This table gives work function and density of states near the Fermi level for 6 films that contain silicon. Calculations done in CP2K 2026.2 at the PBE+D3(BJ) level. Relaxation was done separately, with PBEsol.

```
crystal            crystal structure    film  work function (eV)  DOS within 0.2 eV of the Fermi level (states/eV per atom)
BaSi2(11-20)                  P6/mmm  12.3 Å                3.09                                                      0.312
Si4Ge2SnC3(11-20)               P3m1   5.2 Å                4.73                                                      0.286
Si2Ge4Sn3C(100)                 Imm2   6.0 Å                4.41                                                      0.244
Si2GeC(11-20)                    R3m   8.5 Å                4.59                                                      0.189
Si5GeC2(11-20)                   R3m   8.2 Å                4.65                                                      0.153
NaAlSi(100)                   P4/nmm  12.3 Å                3.53                                                      0.079
```

Largest value of density of states near the Fermi level is for BaSi2(11-20) (0.312 states/eV per atom). Smallest is for NaAlSi(100) (0.079 states/eV per atom). Checked work function against density of states near the Fermi level. No clear relation in this set.